## Crystals of space group Cm and their calculated shear modulus, Debye temperature, longitudinal speed of sound and formation energy

The table below lists the shear modulus, Debye temperature, longitudinal speed of sound and formation energy of 12 crystals of space group Cm. All values were calculated with PET-OMAD-S in UPET.

```
crystal	shear modulus (GPa)	elastic Debye temperature (K)	longitudinal speed of sound (km/s)	formation energy (eV/atom)
TaNbP2	100	444.2	6.0	-1.067
TaNbC2	147	540.4	6.6	-0.664
ZnCd2Hg2S5	19	206.6	3.8	-0.485
TaNbAs2	59	310.9	4.8	-0.432
TaNbWMoAs8	80	376.4	5.1	-0.386
Mg6BiSb3	18	222.8	3.8	-0.346
B4P3N	145	1041.0	11.1	-0.322
W5Mo2C7	242	634.6	7.0	-0.232
In3Ag3Te5Se	22	191.9	3.4	-0.196
TaNbSb2	65	303.3	4.7	-0.128
V2W2BC3	126	524.8	6.5	-0.044
Si5Ge5PbC	43	359.2	5.2	0.172
```

As a rule, where the Debye temperature is higher, the longitudinal speed of sound is higher too. TaNbWMoAs8 and Si5Ge5PbC go against this tendency: TaNbWMoAs8 has the higher Debye temperature (376.4 K against 359.2 K), yet its longitudinal speed of sound is lower, 5.1 km/s against 5.2 km/s. No crystal here exceeds B4P3N in Debye temperature, which reaches 1041.0 K, and none falls below In3Ag3Te5Se, which comes to 191.9 K. The series TaNbP2 444.2 K, TaNbAs2 310.9 K, TaNbSb2 303.3 K replaces one element by the next one down its group at each step, and the Debye temperature decreases every time.